Minimum direct gap and effective hole mass of crystals that contain gallium

This table gathers calculated values of the minimum direct gap and effective hole mass for 14 crystals that contain gallium. All of them come from LAK calculations run in VASP 6.6.1. These calculations start from structures relaxed in a preceding step with PBEsol.

```
crystal,minimum direct gap (eV),hole mass (mₑ)
AlGaSbAs (Pm),0.424,0.2
Al4Ga2P5N (P3m1),0.491,0.4
Ga6SbAsP4 (Pm),1.256,0.2
AlGaAsP (Pmc2_1),2.020,0.3
Y7GaN8 (P-6m2),1.668,0.4
YScGaN3 (P3m1),2.426,0.8
GaIn2P3 (Cm),1.783,0.2
ScGaInN3 (P3m1),2.610,0.7
GaIn7N8 (P3m1),0.481,0.2
GaB4P5 (Cm),1.109,0.3
AlGaBP3 (P3m1),1.662,0.3
AlGa6InN8 (Cm),2.305,0.7
ScGaN2 (R-3m),3.591,0.7
AlGa2Sb2As (Imm2),0.880,0.1
```

- Among all entries, ScGaN2 shows the largest minimum direct gap and AlGaSbAs the smallest minimum direct gap, with values of 3.591 eV and 0.424 eV respectively.
- In general, a larger minimum direct gap goes along with a larger effective hole mass in these crystals, with some exceptions.
- A counterexample appears with GaIn2P3 and Al4Ga2P5N: with 1.783 eV against 0.491 eV, GaIn2P3 has the larger minimum direct gap, and still its effective hole mass is smaller, at 0.2 mₑ compared with 0.4 mₑ.
- Averaged over the 3 crystals that contain scandium, the minimum direct gap is 2.876 eV. For the rest of the table the mean is 1.280 eV.